For 9 crystals with the wurtzite structure, the table reports band gaps as obtained from calculations with PBEsol. These calculations were carried out in FLEUR. All calculations start from structures that had been relaxed with PBE. Unlike the other columns, the mean atomic mass comes from the formula alone. Compared with measured values, band gaps from PBEsol are usually too small.

| crystal | band gap (eV) | mean atomic mass (u) |
|---|---|---|
| PtGe | 0.000 | 133.86 |
| SiPb | 0.000 | 117.64 |
| HfN | 0.000 | 96.25 |
| LiI | 4.216 | 66.92 |
| NbN | 0.000 | 53.46 |
| GaN | 1.668 | 41.87 |
| ZnO | 0.644 | 40.69 |
| SiC | 2.152 | 20.05 |
| BeO | 7.277 | 12.51 |

The data show a tendency for the band gap and the mean atomic mass to move in opposite directions. A crystal with a larger band gap mostly has a lower mean atomic mass. The trend does not hold for LiI relative to ZnO. The band gap is larger for LiI (4.216 eV) than for ZnO (0.644 eV). The mean atomic mass of LiI (66.92 u) is nonetheless higher than that of ZnO (40.69 u).